Table of minimum direct gap and Poisson's ratio, crystals that contain germanium

Calculated values (PBEsol, VASP 6.6.1) of the minimum direct gap and Poisson's ratio are tabulated for 12 crystals that contain germanium.

```
crystal            minimum direct gap (eV)  Poisson's ratio
CsGeCl3 (R3m)                          1.2             0.19
Cs2Ge2O3 (R-3m)                        0.9             0.20
Ge2PbC3 (P3m1)                         0.7             0.21
CsGeI2Cl (P4/mmm)                      0.2             0.26
GeSn3O8 (R-3)                          0.9             0.28
GeSn3O8 (C2/m)                         0.9             0.29
GeSnO4 (Pmmm)                          0.7             0.29
GeSn3O8 (Immm)                         0.9             0.30
Mg2TiGeO6 (C2/m)                       2.4             0.30
CdGeN2 (R-3m)                          1.0             0.31
Ge3PbO8 (Immm)                         0.4             0.31
ZnCdGe2O6 (R3)                         2.0             0.35
```

ZnCdGe2O6 has the highest Poisson's ratio (0.35) and CsGeCl3 the lowest Poisson's ratio (0.19). Sorting by the minimum direct gap gives no clear ordering of the Poisson's ratio. Split by whether they contain caesium, the crystals give mean Poisson's ratios of 0.22 (3 crystals) and 0.29 (the rest).